For 14 crystals of space group I4mm that contain oxygen, we report the minimum direct gaps as obtained from calculations with PBE, run in FLEUR. The calculations start from crystal structures that had previously been relaxed with PBEsol. The mean atomic mass in the table is not a result of the calculations but follows directly from the chemical formula.

<table>
<tr><th>crystal</th><th>mean atomic mass (u)</th><th>minimum direct gap (eV)</th></tr>
<tr><td>SrLaGaO4</td><td>51.46</td><td>3.6</td></tr>
<tr><td>CaLaAlO4</td><td>38.57</td><td>3.5</td></tr>
<tr><td>LuYMgO4</td><td>50.31</td><td>3.4</td></tr>
<tr><td>SrLaAlO4</td><td>45.36</td><td>3.3</td></tr>
<tr><td>BaLaScO4</td><td>55.03</td><td>3.1</td></tr>
<tr><td>LuMgScO4</td><td>44.03</td><td>3.1</td></tr>
<tr><td>BaLaAlO4</td><td>52.46</td><td>2.9</td></tr>
<tr><td>LaAlPbO4</td><td>62.44</td><td>2.4</td></tr>
<tr><td>BaBiBrO2</td><td>91.64</td><td>2.4</td></tr>
<tr><td>Mg2ZnSnO4</td><td>37.09</td><td>2.4</td></tr>
<tr><td>KNa2AuO2</td><td>52.34</td><td>2.3</td></tr>
<tr><td>LaScPbO4</td><td>65.01</td><td>2.2</td></tr>
<tr><td>LuMgAlO4</td><td>41.46</td><td>1.9</td></tr>
<tr><td>KNa2CuO2</td><td>30.10</td><td>1.9</td></tr>
</table>

No clear trend connects the minimum direct gap with the mean atomic mass here.